For 10 crystals of space group P2/m, the density and volume per atom were calculated with PET-OMat-S in UPET, and the results are collected below. Only the mean atomic mass is not a calculated result. It is obtained from the formula.

```json
[
  {"crystal": "Co2CuAg", "mean atomic mass (u)": 72.32, "density (g/cm³)": 9.3, "volume per atom (Å³)": 12.92},
  {"crystal": "MnFeCo3Pd3", "mean atomic mass (u)": 75.86, "density (g/cm³)": 9.6, "volume per atom (Å³)": 13.14},
  {"crystal": "NiRu", "mean atomic mass (u)": 79.88, "density (g/cm³)": 10.7, "volume per atom (Å³)": 12.38},
  {"crystal": "TiV3O8", "mean atomic mass (u)": 27.39, "density (g/cm³)": 4.4, "volume per atom (Å³)": 10.40},
  {"crystal": "Ti3GeO8", "mean atomic mass (u)": 28.69, "density (g/cm³)": 4.5, "volume per atom (Å³)": 10.48},
  {"crystal": "Na4ScNbN4", "mean atomic mass (u)": 28.59, "density (g/cm³)": 2.9, "volume per atom (Å³)": 16.45},
  {"crystal": "HfCr2AlN4", "mean atomic mass (u)": 45.69, "density (g/cm³)": 8.0, "volume per atom (Å³)": 9.53},
  {"crystal": "Mn6Ni5Pt", "mean atomic mass (u)": 68.18, "density (g/cm³)": 8.8, "volume per atom (Å³)": 12.84},
  {"crystal": "HfV3O8", "mean atomic mass (u)": 38.28, "density (g/cm³)": 5.8, "volume per atom (Å³)": 10.93},
  {"crystal": "MnCrB8", "mean atomic mass (u)": 19.34, "density (g/cm³)": 4.4, "volume per atom (Å³)": 7.27}
]
```

The density ranges from 2.9 g/cm³ for Na4ScNbN4 up to 10.7 g/cm³ for NiRu. Crystals with a higher mean atomic mass tend to have a higher density as well.

One exception is Na4ScNbN4, which has a higher mean atomic mass than MnCrB8 (28.59 u against 19.34 u) but a lower density (2.9 g/cm³ against 4.4 g/cm³). The atoms of Na4ScNbN4 are heavier than those of MnCrB8, yet Na4ScNbN4 is the less dense crystal. The reason is its volume per atom of 16.45 Å³, compared with 7.27 Å³ for MnCrB8, since density is the mean atomic mass divided by this volume. If we separate the 3 crystals that contain oxygen from the rest, their mean density is 4.9 g/cm³, compared with 7.7 g/cm³ for the rest.